These are calculated values, not measured ones: defect formation energy and gap between filled and empty levels for 13 sulfur vacancies in crystals that contain sulfur, computed with r2SCAN using VASP.

```json
[
  {"crystal": "Be4Se3S", "crystal structure": "P-43m", "defect": "S vacancy, cell of 63 atoms", "defect formation energy (eV)": 5.613, "gap between filled and empty levels (eV)": 2.193},
  {"crystal": "Zn2CdS3", "crystal structure": "I-4m2", "defect": "S vacancy (next to 4 Zn), cell of 29 atoms", "defect formation energy (eV)": 4.148, "gap between filled and empty levels (eV)": 2.229},
  {"crystal": "Zn2SeS", "crystal structure": "R3m", "defect": "S vacancy, cell of 27 atoms", "defect formation energy (eV)": 4.101, "gap between filled and empty levels (eV)": 2.092},
  {"crystal": "Zn2CdTe2S", "crystal structure": "Cm", "defect": "S vacancy, cell of 35 atoms", "defect formation energy (eV)": 3.195, "gap between filled and empty levels (eV)": 1.500},
  {"crystal": "MgZnCd2S4", "crystal structure": "P3m1", "defect": "S vacancy (next to 3 Cd and 1 Zn), cell of 31 atoms", "defect formation energy (eV)": 2.831, "gap between filled and empty levels (eV)": 1.804},
  {"crystal": "TaCr3Ag2S8", "crystal structure": "R-3m", "defect": "S vacancy (next to 1 Ag and 3 Cr), cell of 27 atoms", "defect formation energy (eV)": 2.569, "gap between filled and empty levels (eV)": 0.583},
  {"crystal": "KBiS2", "crystal structure": "R-3m", "defect": "S vacancy, cell of 27 atoms", "defect formation energy (eV)": 2.430, "gap between filled and empty levels (eV)": 1.349},
  {"crystal": "GaInS2", "crystal structure": "–", "defect": "S vacancy (next to 3 In), sheet, cell of 35 atoms", "defect formation energy (eV)": 2.058, "gap between filled and empty levels (eV)": 1.484},
  {"crystal": "AgHgAsS3", "crystal structure": "Cc", "defect": "S vacancy (next to 2 Ag, 1 As and 1 Hg), cell of 35 atoms", "defect formation energy (eV)": 1.746, "gap between filled and empty levels (eV)": 1.104},
  {"crystal": "Zn2CdHg3Se3S3", "crystal structure": "P31m", "defect": "S vacancy (next to 1 Cd and 3 Hg), cell of 35 atoms", "defect formation energy (eV)": 1.660, "gap between filled and empty levels (eV)": 1.044},
  {"crystal": "Hg5Te2S3", "crystal structure": "R3m", "defect": "S vacancy (site 2 of 3), cell of 29 atoms", "defect formation energy (eV)": 1.006, "gap between filled and empty levels (eV)": 0.000},
  {"crystal": "BaS2", "crystal structure": "C2/c", "defect": "S vacancy, cell of 23 atoms", "defect formation energy (eV)": 0.959, "gap between filled and empty levels (eV)": 1.929},
  {"crystal": "NbIr2BiS8", "crystal structure": "–", "defect": "S vacancy (site 5 of 8), sheet, cell of 35 atoms", "defect formation energy (eV)": 0.893, "gap between filled and empty levels (eV)": 0.045}
]
```

The extremes of the gap between filled and empty levels are the S vacancy in Zn2CdS3 at 2.229 eV and the S vacancy in Hg5Te2S3 at 0.000 eV. There is a tendency for the gap between filled and empty levels to be larger where the defect formation energy is higher. An exception to this is the S vacancy in TaCr3Ag2S8 compared with the S vacancy in BaS2. Its defect formation energy is higher (2.569 eV against 0.959 eV), and still its gap between filled and empty levels (0.583 eV) is smaller than that of the S vacancy in BaS2 (1.929 eV). Split the table into the 3 crystals that contain mercury and the others: the mean gap between filled and empty levels is 0.716 eV for the first group and 1.521 eV for the second.